For 9 crystals that contain arsenic, the Debye temperature, static permittivity and shear modulus were calculated with PBEsol in VASP and are given in the table.

| crystal | structure | elastic Debye temperature (K) | static relative permittivity | shear modulus (GPa) |
|---|---|---|---|---|
| Ga3AsP2O12 | C2 | 355.25 | 6.07 | 24.4 |
| KNa2AsO4 | I-42m | 349.17 | 7.25 | 20.8 |
| Ca3AsCl3 | Pm-3m | 350.07 | 10.73 | 27.1 |
| Al4AsP3 | P-4m2 | 484.03 | 10.80 | 44.2 |
| Al3As2P | Imm2 | 419.79 | 11.20 | 41.5 |
| MgSiAs2 | Pna2_1 | 317.00 | 12.38 | 26.6 |
| Sr6Li2SbAsO12 | R-3 | 449.32 | 13.80 | 54.1 |
| ZrTiCo2As2 | P-4m2 | 473.01 | 28.66 | 92.8 |
| NbFeAs | half-Heusler | 475.89 | 40.55 | 103.4 |

Crystals with a higher shear modulus tend to have a higher static permittivity as well. Al4AsP3 does not follow this tendency. Compared with MgSiAs2, it has the higher shear modulus (44.2 GPa against 26.6 GPa), but the lower static permittivity (10.80 against 12.38).